### Crystals of space group P3m1 that contain fluorine: formation energy and lattice parameter c

So what we're looking at is formation energy and lattice parameter c for 7 crystals of space group P3m1 that contain fluorine, all calculated with WC in SIESTA 5.4.2.

```
crystal	formation energy (eV/atom)	c (Å)
AlCuNF	-1.3851	5.557
CuBiNF	-0.2480	6.760
InCuNF	-0.5414	5.456
CsRbHfF6	-3.7085	4.822
ScCuNF	-1.5774	5.580
CsHfTlF6	-3.4125	4.791
CsKHfF6	-3.6930	4.789
```

Among these crystals, CuBiNF has the highest formation energy, -0.2480 eV/atom, while CsRbHfF6 has the lowest, -3.7085 eV/atom. So formation energy and lattice parameter c tend to rise together, and a higher formation energy generally means a larger lattice parameter c. Not every crystal fits, though. InCuNF has a formation energy of -0.5414 eV/atom against -1.5774 eV/atom for ScCuNF, but its lattice parameter c, at 5.456 Å, is smaller than the 5.580 Å of ScCuNF. The 3 crystals that contain caesium have a mean formation energy of -3.6047 eV/atom, and the rest have one of -0.9380 eV/atom.